Calculated band gap and refractive index at 193 nm of crystals that contain sulfur

This table collects the calculated band gap and refractive index at 193 nm of 6 crystals that contain sulfur. VASP 6.6.1 serves for all calculations, which use r2SCAN.

```json
[
  {"crystal": "Be8S7O (Imm2)", "band gap (eV)": 3.210, "refractive index at 193 nm": 3.6},
  {"crystal": "Li2GaInS4 (I-42m)", "band gap (eV)": 2.561, "refractive index at 193 nm": 2.5},
  {"crystal": "Cu2HgGeTeS3 (Cm)", "band gap (eV)": 0.203, "refractive index at 193 nm": 2.1},
  {"crystal": "CdHg3S4 (Pm-3m)", "band gap (eV)": 0.000, "refractive index at 193 nm": 1.2},
  {"crystal": "TiS2 (Fd-3m)", "band gap (eV)": 0.000, "refractive index at 193 nm": 1.0},
  {"crystal": "TiPbS3 (cubic perovskite)", "band gap (eV)": 0.000, "refractive index at 193 nm": 0.9}
]
```

The refractive index at 193 nm and the band gap follow a common trend: where the refractive index at 193 nm is higher, the band gap is usually larger too.